**Crystals that contain tantalum: densities of states near the Fermi level**

The workflow computed densities of states near the Fermi level for 17 crystals that contain tantalum. It used PBEsol as the method and SIESTA 5.4.2 as the program. The results are collected in the following table. The structures used here come from a prior relaxation with r2SCAN. The mean atomic mass is fixed by the composition. The calculations play no part in it.

| crystal | structure | mean atomic mass (u) | DOS within 0.2 eV of the Fermi level (states/eV per atom) |
|---|---|---|---|
| Ti2Ta2VN5 | P-6m2 | 57.86 | 0.519 |
| TaNbSi2 | R-3m | 82.51 | 0.640 |
| TaCu6W | P4/mmm | 93.26 | 0.560 |
| Ta2Al5Pt | P4/mmm | 86.49 | 0.799 |
| TaB2 | R-3m | 67.52 | 0.108 |
| TaW7 | Cmmm | 183.48 | 0.401 |
| TaNb4N5 | Amm2 | 62.26 | 0.110 |
| MgScTaAs | Pmmn | 81.28 | 0.697 |
| Ta4MoC5 | R-3m | 87.98 | 0.365 |
| Ta2W4Mo | R-3m | 170.46 | 0.393 |
| TaWMoP3 | R3 | 92.28 | 0.494 |
| TaPdGe | P4/nmm | 120.00 | 0.649 |
| Ta3CN2 | Amm2 | 97.15 | 0.219 |
| HfTi2TaSi4 | Pmmm | 70.94 | 0.588 |
| Ta2NbRuN4 | Pmm2 | 76.49 | 0.427 |
| NaLiTa2S6 | Cmmm | 58.42 | 0.215 |
| TaWMoAs3 | R3 | 114.25 | 0.596 |

Knowing the density of states near the Fermi level of a crystal in this table says little about its mean atomic mass. For Ta2Al5Pt, the density of states near the Fermi level is 0.799 states/eV per atom. No other crystal in the table reaches this value. At the other end, TaB2 has the lowest density of states near the Fermi level, 0.108 states/eV per atom.